In this example we computed the band gap, electron affinity and ionisation energy of 12 films that contain oxygen. Every calculation used PBE and was run in GPAW. Before these calculations, the crystal structures had been relaxed with PBEsol.

| crystal | crystal structure | film | band gap (eV) | electron affinity (eV) | ionisation energy (eV) |
|---|---|---|---|---|---|
| ZrHfO4(001) | P2_1 | 10.5 Å | 2.2 | 1.6 | 3.8 |
| MgO(001) | – | 8 Å, Mg at the surface | 3.7 | 1.6 | 5.3 |
| HfO2(100) | Pca2_1 | 10.4 Å | 4.2 | 2.9 | 7.1 |
| Bi2SeO2(101) | I4/mmm | 11.1 Å | 1.4 | 3.0 | 4.3 |
| SiO2(10-10) | P3_121 | 10.0 Å | 4.0 | 3.6 | 7.6 |
| SiGeO4(100) | P2_1 | 4.4 Å | 4.4 | 3.7 | 8.0 |
| Al2O3(11-20) | R-3c | 9.6 Å | 3.2 | 3.7 | 7.0 |
| ZrTiO4(110) | Pmc2_1 | 7.1 Å | 3.4 | 4.1 | 7.5 |
| Ga2O3(0001) | R-3c | 13.4 Å | 2.8 | 4.2 | 7.0 |
| CdSO4(100) | Pmn2_1 | 9.8 Å | 2.9 | 4.6 | 7.5 |
| TiO2(001) | I4_1/amd | 9.6 Å | 1.5 | 4.7 | 6.2 |
| GaInO3(001) | C2/m | 11.8 Å | 0.6 | 6.0 | 6.5 |

The band gap and the ionisation energy tended to move together. Crystals whose band gap was larger mostly had an ionisation energy that was higher. The trend did not hold for every pair. MgO(001) had the larger band gap (3.7 eV against 2.8 eV), yet its ionisation energy (5.3 eV) was lower than that of Ga2O3(0001) (7.0 eV). The largest band gap in the table belonged to SiGeO4(100), with 4.4 eV, and the smallest to GaInO3(001), with 0.6 eV.